Calculated with r2SCAN in VASP 6.6.1: mean nearest-neighbour distance and density of 8 crystals that contain molybdenum. Mean atomic masses come from the formulas, not from the calculations.

```
crystal              mean atomic mass (u)  mean nearest-neighbour distance (Å)  density (g/cm³)
TaNb3Mo2C3 (P3m1)                   76.40                                 2.16             9.39
Al4Ir2Ru2Mo (P3m1)                  87.83                                 2.49             8.66
Zr2Nb2MoC5 (R-3m)                   52.43                                 2.26             7.42
NbMoN2 (P-6m2)                      54.22                                 2.18             8.59
TaMoC2 (C2/m)                       75.23                                 2.15            11.52
Nb3AlAgMo3 (Pmm2)                   87.68                                 2.56             8.82
TiW2MoSi5 (Cm)                      72.44                                 2.60             8.60
TiAl4Co6Mo (I4/mmm)                 50.45                                 2.46             7.13
```

As a rule, where the mean atomic mass is higher, the density is higher too. The tendency does not always hold. For Al4Ir2Ru2Mo, the mean atomic mass is higher than for TaMoC2 (87.83 u against 75.23 u), and still its density is lower (8.66 g/cm³ against 11.52 g/cm³). More room per atom explains why Al4Ir2Ru2Mo falls below TaMoC2 in density. The volume per atom is 16.85 Å³ for Al4Ir2Ru2Mo and 10.85 Å³ for TaMoC2. With density equal to mean atomic mass over volume per atom, this outweighs the heavier atoms of Al4Ir2Ru2Mo.